The Fermi velocities of crystals of three elements

Using VASP with revPBE, the Fermi velocities were calculated for 11 crystals of three elements, and the results are gathered in the table. The crystal structures had been relaxed beforehand with PBEsol. The mean atomic mass is included for reference. It follows from the formula and is not an outcome of the calculations.

```
crystal,mean Fermi velocity (×10⁵ m/s),mean atomic mass (u)
ZrHfN2 (P4/mmm),10.35,74.43
PdPtTe2 (R3m),7.97,139.18
InPdSn2 (P-3m1),7.40,114.66
LaMnAu2 (P4/mmm),4.45,146.95
GeSn2C (R3m),4.44,80.52
VWN2 (Imm2),4.03,65.70
Ti2SiGe (P-6m2),3.14,49.11
AlCoRh (P3m1),2.97,62.94
Ti2HgSn (Pmmm),2.89,103.76
ZrVN2 (Imm2),1.96,42.55
HfVN2 (Imm2),1.96,64.36
```

On average, the Fermi velocity comes to 2.65 ×10⁵ m/s for the 3 crystals that contain vanadium and to 5.45 ×10⁵ m/s for the others. Broadly, crystals with a higher mean atomic mass also tend to have a higher Fermi velocity. LaMnAu2 does not fit this tendency: its mean atomic mass is higher than that of ZrHfN2 (146.95 u against 74.43 u), yet its Fermi velocity is lower (4.45 ×10⁵ m/s against 10.35 ×10⁵ m/s). Likewise, the mean atomic mass of Ti2HgSn (103.76 u) is higher than that of VWN2 (65.70 u), even though the Fermi velocity of Ti2HgSn is lower: 2.89 ×10⁵ m/s against 4.03 ×10⁵ m/s.